The formation energy and Young's modulus of 9 crystals of two elements were calculated with PET-OMat-S. The program was UPET 0.3.1. The results are in the table. The mean atomic mass was worked out from the formula. It is not a result of the calculations.

```
crystal             formation energy (eV/atom)  mean atomic mass (u)  Young's modulus (GPa)
GaSb (NiAs type)                         0.067                    96                   22.9
Pd3Sn7 (Im-3m)                          −0.294                   115                   25.5
Ge13Pb3 (P3m1)                           0.151                    98                   63.6
Ag3Pt (Cu3Au type)                      −0.010                   130                   98.0
PdPt (P4/mmm)                           −0.048                   151                  125.0
Cr2Ga (I4/mmm)                          −0.029                    58                  212.6
MnCo3 (Pmm2)                             0.042                    58                  249.9
BP (wurtzite)                           −0.409                    21                  355.0
SiC (rock salt)                          0.490                    20                  559.5
```

SiC has the highest Young's modulus in the table, 559.5 GPa. The lowest Young's modulus belongs to GaSb, with 22.9 GPa. There is a trend. A higher mean atomic mass tends to go with a lower Young's modulus. Compare PdPt and GaSb. The mean atomic mass is higher for PdPt, 151 u against 96 u. Still, the Young's modulus of PdPt is higher, 125.0 GPa against 22.9 GPa.